### Results for crystals that contain aluminium: effective hole mass, minimum direct gap and effective electron mass

The values in the table come from PBE calculations in CP2K and give the effective hole mass, minimum direct gap and effective electron mass of 9 crystals that contain aluminium. The crystal structures come from an earlier relaxation with LDA.

| crystal | hole mass (mₑ) | minimum direct gap (eV) | electron mass (mₑ) |
|---|---|---|---|
| AlGa2InAs4 (Cm) | 0.10 | 0.62 | 0.05 |
| GaAlSb2 (Cm) | 0.13 | 0.39 | 0.09 |
| Al2Ga2In3P7 (R3m) | 0.25 | 1.06 | 0.13 |
| AlGaInN3 (P2_1) | 0.49 | 1.88 | 0.20 |
| AlIn3O6 (R3) | 2.42 | 2.05 | 0.22 |
| Al5SbAs3P (R3m) | 0.29 | 0.80 | 0.33 |
| La2ScAlO6 (P4/mmm) | 0.75 | 2.80 | 0.45 |
| LaScAlBiO6 (R3) | 3.62 | 2.85 | 0.47 |
| LuYAl2O6 (I-42m) | 1.00 | 3.84 | 0.67 |

In most cases, a crystal with a larger effective electron mass also has a larger minimum direct gap. An exception is Al5SbAs3P: its effective electron mass of 0.33 mₑ is larger than that of AlGaInN3 (0.20 mₑ), while its minimum direct gap of 0.80 eV is smaller than that of AlGaInN3 (1.88 eV).